I computed the minimum direct gaps for 9 crystals of two elements with G0W0@HSE06, using VASP, and collect the results in the following table. All structures were first relaxed with r2SCAN+D3(BJ), and I used them as they were. I obtained the mean atomic mass from the formula of each crystal, not from the calculations.

```
crystal            mean atomic mass (u)  minimum direct gap (eV)
SO2 (Aea2)                        21.35                     7.64
CS2 (rutile)                      25.38                     5.74
SeO2 (Aea2)                       36.99                     4.66
Se2C (rutile)                     56.65                     4.54
HfS2 (CdI2 type)                  80.87                     3.19
MoSe2 (P6_3/mmc)                  84.63                     2.00
PtS2 (CdI2 type)                  86.40                     1.86
Te2C (rutile)                     89.07                     2.49
SnSe2 (CdI2 type)                 92.22                     2.08
```

The minimum direct gap and the mean atomic mass tend to move in opposite directions: where the minimum direct gap is larger, the mean atomic mass is mostly lower. The tendency does not hold for Te2C and MoSe2: although the minimum direct gap of Te2C (2.49 eV) is larger than that of MoSe2 (2.00 eV), the mean atomic mass of Te2C (89.07 u) is higher than that of MoSe2 (84.63 u). I find the largest minimum direct gap for SO2 (7.64 eV) and the smallest for PtS2 (1.86 eV).